What follows is a table of 12 crystals that contain niobium together with their mean nearest-neighbour distance and density. The values are not measured but calculated, using optB86b-vdW as implemented in VASP 6.6.1. Unlike the other columns, the mean atomic mass requires no calculation of this kind, since it is fixed by the formula alone.

```
crystal     structure  mean nearest-neighbour distance (Å)  mean atomic mass (u)  density (g/cm³)
TiNbAlC         P-3m1                                 2.33                  44.9            5.237
NbSiC2           P3m1                                 1.97                  36.3            4.921
HfNbC2         P4/mmm                                 2.27                  73.9           10.366
NbVN2           P-6m2                                 2.11                  43.0            7.437
NbGe        rock salt                                 2.63                  82.8            7.571
Nb3W5           Im-3m                                 2.78                 149.7           15.057
NbFeTe2Se2      P-6m2                                 2.62                  93.6            6.871
NbC         rock salt                                 2.24                  52.5            7.793
NbW              Cmmm                                 2.78                 138.4           13.780
NbWS4           P-6m2                                 2.45                  67.5            6.006
Ba3MgNb2O9      P-3m1                                 2.17                  51.1            6.210
Zr3TiNb2N6       C2/m                                 2.20                  49.3            7.282
```

The mean atomic mass broadly follows the mean nearest-neighbour distance, so that crystals whose mean nearest-neighbour distance is larger tend to have a mean atomic mass that is higher too. A departure from this tendency is seen for TiNbAlC and NbC. Of the two, TiNbAlC has the larger mean nearest-neighbour distance, 2.33 Å compared with 2.24 Å, whereas its mean atomic mass, 44.9 u, is lower than the 52.5 u of NbC.